Calculated band gaps of crystals of space group Cm that contain sulfur

The following table gives the band gaps of 12 crystals of space group Cm that contain sulfur, as calculated with LDA in VASP 6.6.1. The atomic positions and cell shapes were taken from an earlier relaxation with PBE+D3(BJ). Values of the mean atomic mass were taken from the chemical formula and did not come from the calculations.

| crystal | band gap (eV) | mean atomic mass (u) |
|---|---|---|
| NbSn2Se2S4 | 0.00 | 68.50 |
| NbWMoS6 | 0.00 | 62.78 |
| NbMoS4 | 0.00 | 52.85 |
| Ga4Te3SeS2 | 0.00 | 80.48 |
| Ta2WS6 | 0.00 | 82.01 |
| ZrSnSe3S | 0.27 | 79.82 |
| Sb4Te3S3 | 0.30 | 96.60 |
| In2SeS | 0.32 | 85.17 |
| Hf3SeS5 | 0.61 | 86.08 |
| MoSeS | 0.68 | 68.99 |
| Ga2SeS | 0.91 | 62.62 |
| Al2SeS | 1.14 | 41.25 |

For the series Al2SeS 1.14 eV, Ga2SeS 0.91 eV, In2SeS 0.32 eV, which differed only in one element taken from successive periods of the same group, the band gap decreased each time. The mean atomic mass did not follow the band gap in any recognizable way among these crystals. The 3 crystals that contain niobium had a mean band gap of 0.00 eV, against 0.47 eV for the others. As is usual for LDA, the calculated band gaps were expected to lie below measured values.